The table below lists the band gap, electron affinity and mean nearest-neighbour distance of 11 films that contain nitrogen, calculated with PW91 in SIESTA.

```
crystal,crystal structure,film,band gap (eV),electron affinity (eV),mean nearest-neighbour distance (Å)
Sc2Ga5In3N10(11-20),–,"8 Å, Sc at the surface",1.4,2.792,1.981
In2PN(11-20),P3m1,5.8 Å,0.6,4.555,2.258
Li2SnN2(10-11),P-3m1,10.1 Å,1.1,2.663,2.134
Al2PN(11-20),R3m,5.2 Å,0.8,4.278,1.993
Ga5In3Bi2N10(11-20),–,"8 Å, Bi at the surface",1.5,3.176,1.999
GaInN2(11-20),–,"8 Å, In at the surface",0.8,4.624,1.986
LaCuNCl(11-20),R3m,8.0 Å,1.9,1.535,2.022
Li2HfN2(10-11),P-3m1,5.0 Å,1.9,0.596,2.069
LaVN2F2(110),Imma,8.0 Å,1.4,3.833,1.892
GaN(001),–,"8 Å, Ga at the surface",0.2,4.441,2.112
Al2Ga5In3N10(11-20),–,"8 Å, Al at the surface",1.1,4.559,1.934
```

Crystals with a larger band gap mostly have a smaller electron affinity, though not in every case. Against the tendency, GaInN2(11-20) shows a larger band gap than GaN(001) (0.8 eV vs. 0.2 eV), while its electron affinity is larger (4.624 eV vs. 4.441 eV). At the top of the electron affinity range sits GaInN2(11-20) with 4.624 eV. At the bottom is Li2HfN2(10-11) with 0.596 eV.